## The band gap and effective electron mass of crystals of three elements

For 12 crystals of three elements, the following table gives the band gap and effective electron mass as calculated with r2SCAN in VASP. For the geometry, we relied on structures that had already been relaxed with PBE. We did not calculate the mean atomic mass. It is simply worked out from the chemical formula.

```
crystal           mean atomic mass (u)  band gap (eV)  electron mass (mₑ)
GaOs2P (P2_1)                   120.29           0.33                1.42
La5YO9 (R3)                      61.83           4.33                1.23
Ge2Se3S (C2)                     69.04           2.04                1.00
ZrHfO4 (R-3m)                    55.62           3.93                0.97
Ta2Pb2O7 (Fd-3m)                 80.75           1.82                0.96
Ge2SnS3 (Cm)                     60.02           1.04                0.54
Zr2Si3C5 (R3m)                   32.68           0.53                0.52
ZnBe3O4 (Amm2)                   19.55           4.14                0.47
MgSiO3 (R3c)                     20.08           5.90                0.43
K5NaS3 (P-62m)                   34.96           1.85                0.35
AlGaO3 (R32)                     28.94           4.48                0.32
AlInO3 (R3c)                     37.96           2.89                0.30
```

The mean atomic mass and the effective electron mass mostly go up together in this table: a higher mean atomic mass usually comes with a larger effective electron mass. Not every crystal fits, though. AlInO3 has a higher mean atomic mass than ZnBe3O4 (37.96 u against 19.55 u), yet a smaller effective electron mass (0.30 mₑ against 0.47 mₑ). Looking down the effective electron mass column, the largest value belongs to GaOs2P (1.42 mₑ) and the smallest to AlInO3 (0.30 mₑ).